For 10 crystals of space group Cmme that contain tungsten, we calculated the mean nearest-neighbour distances. The calculations used PBEsol and were carried out in VASP. The mean atomic mass is not a computed result. It follows directly from each formula.

```json
[
  {"crystal": "TaNbW4", "mean atomic mass (u)": 168, "mean nearest-neighbour distance (Å)": 2.7268},
  {"crystal": "AgW", "mean atomic mass (u)": 146, "mean nearest-neighbour distance (Å)": 2.7057},
  {"crystal": "TiAlW4", "mean atomic mass (u)": 135, "mean nearest-neighbour distance (Å)": 2.6955},
  {"crystal": "TaW", "mean atomic mass (u)": 182, "mean nearest-neighbour distance (Å)": 2.7269},
  {"crystal": "TaWMo4", "mean atomic mass (u)": 125, "mean nearest-neighbour distance (Å)": 2.7056},
  {"crystal": "FeCoNiW", "mean atomic mass (u)": 89, "mean nearest-neighbour distance (Å)": 2.4937},
  {"crystal": "NbW", "mean atomic mass (u)": 138, "mean nearest-neighbour distance (Å)": 2.7343},
  {"crystal": "WMoSi4", "mean atomic mass (u)": 65, "mean nearest-neighbour distance (Å)": 2.5895},
  {"crystal": "NbReW", "mean atomic mass (u)": 154, "mean nearest-neighbour distance (Å)": 2.6994},
  {"crystal": "WMo", "mean atomic mass (u)": 140, "mean nearest-neighbour distance (Å)": 2.7172}
]
```

As a rule, the mean atomic mass is higher where the mean nearest-neighbour distance is larger. The tendency does not hold for NbW and NbReW. Of the two, NbW has the larger mean nearest-neighbour distance, at 2.7343 Å compared with 2.6994 Å. But its mean atomic mass of 138 u is lower than the 154 u of NbReW. Of all the crystals here, NbW has the largest mean nearest-neighbour distance, at 2.7343 Å. FeCoNiW has the smallest, at 2.4937 Å.